For 10 crystals of four elements, the density, volume per atom and band gap were obtained from PBE+D3 calculations carried out with CP2K, and the results are collected in the following table. The mean atomic mass is obtained from the formula, not from the computational results.

```
crystal,density (g/cm³),volume per atom (Å³),band gap (eV),mean atomic mass (u)
Bi4AsTe4I (C2/m),7.5,34.15,0.000,154.81
Ag2HgSiTe4 (I-42m),6.3,31.33,0.000,119.35
Cs2InCuBr6 (Fm-3m),4.7,32.43,0.000,92.36
Al3Ga2Sb4As (Imm2),4.6,28.40,0.471,78.24
LiAgSnAs2 (P-4m2),5.5,22.96,0.000,76.67
Mg3Bi2S2Cl8 (C2/m),3.7,25.16,1.849,55.91
CdCu2SnO4 (C2/m),6.0,14.51,0.000,52.78
AlGaIn2S6 (P-6m2),4.1,21.17,0.174,51.87
Cu3AsP2Cl2 (Fmm2),4.1,20.09,0.000,49.80
AlB2AsP2 (P3m1),3.4,15.14,0.609,30.91
```

A higher mean atomic mass is usually accompanied by a larger volume per atom in this table. Not every crystal fits. CdCu2SnO4 has a higher mean atomic mass than Cu3AsP2Cl2 (52.78 u against 49.80 u), but a smaller volume per atom (14.51 Å³ against 20.09 Å³). The extremes of the volume per atom in this set are Bi4AsTe4I, at 34.15 Å³, and CdCu2SnO4, at 14.51 Å³, the former being the largest and the latter the smallest.